Overview of minimum direct gap, formation energy and effective electron mass in crystals that contain antimony

The table lists the minimum direct gap, formation energy and effective electron mass of 16 crystals that contain antimony, calculated with r2SCAN+D3(BJ) in GPAW. The mean atomic mass is not a calculated result but follows from the formula.

<table>
<tr><th>crystal</th><th>minimum direct gap (eV)</th><th>formation energy (eV/atom)</th><th>electron mass (mₑ)</th><th>mean atomic mass (u)</th></tr>
<tr><td>Ge3Sb2O9 (P6_3/m)</td><td>3.94</td><td>-1.6540</td><td>1.025</td><td>43.2</td></tr>
<tr><td>AlBSbAs (R3m)</td><td>1.51</td><td>-0.0527</td><td>0.329</td><td>58.6</td></tr>
<tr><td>NaSbP2Se6 (C2)</td><td>1.60</td><td>-0.3959</td><td>0.685</td><td>68.1</td></tr>
<tr><td>Al4Sb3As (P3m1)</td><td>0.77</td><td>-0.2912</td><td>0.152</td><td>68.5</td></tr>
<tr><td>CuSbP2Se6 (C2)</td><td>1.17</td><td>-0.1532</td><td>0.615</td><td>72.1</td></tr>
<tr><td>AgSbP2Se6 (C2)</td><td>1.38</td><td>-0.1789</td><td>0.658</td><td>76.5</td></tr>
<tr><td>Sb4Se3S3 (P2_1/m)</td><td>1.19</td><td>-0.3364</td><td>0.346</td><td>82.0</td></tr>
<tr><td>Sb4Se3S3 (Pm)</td><td>1.20</td><td>-0.3329</td><td>0.390</td><td>82.0</td></tr>
<tr><td>AuSbP2Se6 (C2)</td><td>1.40</td><td>-0.0993</td><td>0.713</td><td>85.5</td></tr>
<tr><td>BiSbS2I2 (Pmn2_1)</td><td>1.99</td><td>-0.6066</td><td>0.366</td><td>108.1</td></tr>
<tr><td>BiSb3Te2Se4 (Pm)</td><td>0.67</td><td>-0.2319</td><td>0.134</td><td>114.5</td></tr>
<tr><td>BiSbTe2Se (Pm)</td><td>0.41</td><td>-0.2453</td><td>0.174</td><td>133.0</td></tr>
<tr><td>BiSbTe2Se (P2_1/m)</td><td>0.36</td><td>-0.2660</td><td>0.103</td><td>133.0</td></tr>
<tr><td>BiSb3Te6 (Pm)</td><td>0.47</td><td>-0.1568</td><td>0.124</td><td>134.0</td></tr>
<tr><td>BiSbI6 (P312)</td><td>2.18</td><td>-0.7285</td><td>0.402</td><td>136.5</td></tr>
<tr><td>InBi2SbTe6 (Cm)</td><td>0.75</td><td>-0.2526</td><td>0.236</td><td>142.0</td></tr>
</table>

The effective electron mass ranges from 0.103 mₑ for BiSbTe2Se (P2_1/m) to 1.025 mₑ for Ge3Sb2O9. Most crystals with a larger minimum direct gap also show a larger effective electron mass, although the pattern is not strict. Compare AlBSbAs and CuSbP2Se6: the minimum direct gap is 1.51 eV for AlBSbAs and 1.17 eV for CuSbP2Se6, yet the effective electron mass of AlBSbAs, 0.329 mₑ, is smaller than that of CuSbP2Se6, 0.615 mₑ.